The following table reports calculated ionisation energy, band gap and mean nearest-neighbour distance for 7 films that contain oxygen, obtained with PBE in SIESTA.

```json
[
  {"crystal": "HfO2(100)", "crystal structure": "P4_2/nmc", "film": "7.2 Å", "ionisation energy (eV)": 5.85, "band gap (eV)": 3.8, "mean nearest-neighbour distance (Å)": 2.02},
  {"crystal": "SiO2(0001)", "crystal structure": "P3_121", "film": "12.7 Å", "ionisation energy (eV)": 8.39, "band gap (eV)": 3.7, "mean nearest-neighbour distance (Å)": 1.62},
  {"crystal": "ZrO2(100)", "crystal structure": "P4_2/nmc", "film": "12.7 Å", "ionisation energy (eV)": 5.35, "band gap (eV)": 3.2, "mean nearest-neighbour distance (Å)": 2.07},
  {"crystal": "BaTa2O6(100)", "crystal structure": "Pbam", "film": "6.1 Å", "ionisation energy (eV)": 5.34, "band gap (eV)": 2.7, "mean nearest-neighbour distance (Å)": 2.00},
  {"crystal": "Ta2O5(010)", "crystal structure": "Pmmn", "film": "6.5 Å", "ionisation energy (eV)": 5.32, "band gap (eV)": 1.8, "mean nearest-neighbour distance (Å)": 1.94},
  {"crystal": "TiO2(001)", "crystal structure": "P4_2/mnm", "film": "7.4 Å", "ionisation energy (eV)": 5.35, "band gap (eV)": 1.5, "mean nearest-neighbour distance (Å)": 1.88},
  {"crystal": "CsKO(11-20)", "crystal structure": "–", "film": "8 Å, K at the surface", "ionisation energy (eV)": 1.15, "band gap (eV)": 0.8, "mean nearest-neighbour distance (Å)": 2.51}
]
```

The largest band gap in the table belongs to HfO2(100) (3.8 eV) and the smallest band gap to CsKO(11-20) (0.8 eV). The band gap and the ionisation energy are positively correlated: where the band gap is larger, the ionisation energy is usually higher too. This trend is not without exceptions. BaTa2O6(100) has a larger band gap than TiO2(001) (2.7 eV against 1.5 eV), yet its ionisation energy is lower (5.34 eV against 5.35 eV).